# Defect formation energy and density of states near the Fermi level of point defects in crystals that contain molybdenum

Below are defect formation energy and density of states near the Fermi level of 14 point defects in crystals that contain molybdenum. All values were calculated with PBE in VASP.

```
crystal      crystal structure                                                               defect  defect formation energy (eV)  DOS within 0.4 eV of the Fermi level (states/eV per atom)
Mo3PC2                     R32                                          C vacancy, cell of 23 atoms                         1.713                                                       0.46
KAgMo2C2                 P-6m2                                         Ag vacancy, cell of 23 atoms                         1.354                                                       0.62
MoSiC2                  P6_3mc                                   C-on-Si antisite, cell of 32 atoms                         3.509                                                       0.52
TiNb2Mo2N5                P3m1                           Nb vacancy (site 2 of 2), cell of 39 atoms                         1.638                                                       0.37
CoRu2Mo                 P4/mmm                                         Mo vacancy, cell of 31 atoms                         2.968                                                       1.09
TiMoC                     P3m1                                  Mo-on-Ti antisite, cell of 27 atoms                         0.781                                                       0.55
AlPtMo6                   Pm-3                                     C interstitial, cell of 33 atoms                         2.218                                                       0.64
TaPt4MoSi6                  Pm                    Mo-on-Pt antisite (site 2 of 4), cell of 24 atoms                         2.102                                                       0.41
MoSi3C4                     Cm                     C-on-Si antisite (site 5 of 6), cell of 32 atoms                         4.219                                                       0.23
Fe3Mo3N                  Fd-3m                           Fe vacancy (6-fold site), cell of 27 atoms                         1.581                                                       1.03
TaAl6Cu2Mo2                 Cm    Ta-on-Mo antisite (next to 8 Al, 3 Cu and 1 Mo), cell of 33 atoms                         0.065                                                       0.46
Ta2WMoN4                 P-6m2                                         Mo vacancy, cell of 31 atoms                         1.683                                                       0.37
RuMoP                    P-62m                                  Ru-on-Mo antisite, cell of 27 atoms                        -0.017                                                       0.66
NbRu6Mo                 P4/mmm  Nb vacancy, +2% biaxial strain in the (001) plane, cell of 31 atoms                         4.374                                                       1.20
```

Sorting by the density of states near the Fermi level leaves the defect formation energy without a clear pattern. Mean defect formation energy: 3.277 eV for the 3 crystals that contain silicon, 1.669 eV for the rest. All defects are neutral, and their energies are for atoms exchanged with the pure elements.